### Calculated formation energy, lattice parameter a and density of crystals of space group P-62m that contain nitrogen

For 8 crystals of space group P-62m that contain nitrogen, the formation energy, lattice parameter a and density have been calculated with PET-OMat-S, using UPET. The results are collected in the table below. The mean atomic mass is given by the composition and is therefore independent of the calculations reported here.

| crystal | formation energy (eV/atom) | a (Å) | density (g/cm³) | mean atomic mass (u) |
|---|---|---|---|---|
| ZrHf2Ta3N6 | -1.45 | 5.30 | 13.28 | 90 |
| Lu3Te3N | -1.32 | 7.42 | 8.09 | 132 |
| TiTaNbN3 | -1.29 | 5.20 | 8.98 | 61 |
| Sc3Te3N | -1.22 | 7.19 | 5.13 | 76 |
| TaNb2N3 | -1.09 | 5.17 | 10.41 | 68 |
| TaNb5N6 | -1.08 | 5.18 | 9.26 | 61 |
| NbV2N3 | -1.02 | 5.04 | 6.39 | 39 |
| HfNb2Mo3N6 | -0.84 | 5.08 | 9.49 | 61 |

A higher mean atomic mass is, for the most part, accompanied by a larger lattice parameter a. TaNb2N3 and TiTaNbN3 form an exception: the higher mean atomic mass belongs to TaNb2N3 (68 u, compared with 61 u), whereas its lattice parameter a (5.17 Å) is smaller than that of TiTaNbN3 (5.20 Å). The values of lattice parameter a are bounded by those of Lu3Te3N and NbV2N3, at 7.42 Å and 5.04 Å respectively. The 5 crystals that contain niobium have a mean lattice parameter a of 5.13 Å, compared with 6.64 Å for the others.